# Band gap and maximum zone-centre phonon frequency without LO shift results for crystals that contain gallium

All values in this table were calculated with LDA, using VASP 6.6.1. It covers the band gap and maximum zone-centre phonon frequency without LO shift of 6 crystals that contain gallium.

```
crystal     structure  band gap (eV)  max. phonon at Γ, no LO shift (cm⁻¹)
GaIn2N3         P-3m1          0.462                                 574.2
Ga2Au    antifluorite          0.000                                 156.6
ZnGa           P4/mmm          0.000                                 131.9
AlGa2N3         P-3m1          1.684                                 712.5
GaIn3P4         P-43m          0.800                                 334.5
GaInSb2          P3m1          0.000                                 213.9
```

Crystals with a larger band gap generally had a higher maximum zone-centre phonon frequency without LO shift as well. Against the tendency, GaIn3P4 shows a larger band gap than GaIn2N3 (0.800 eV vs. 0.462 eV), while its maximum zone-centre phonon frequency without LO shift is lower (334.5 cm⁻¹ vs. 574.2 cm⁻¹).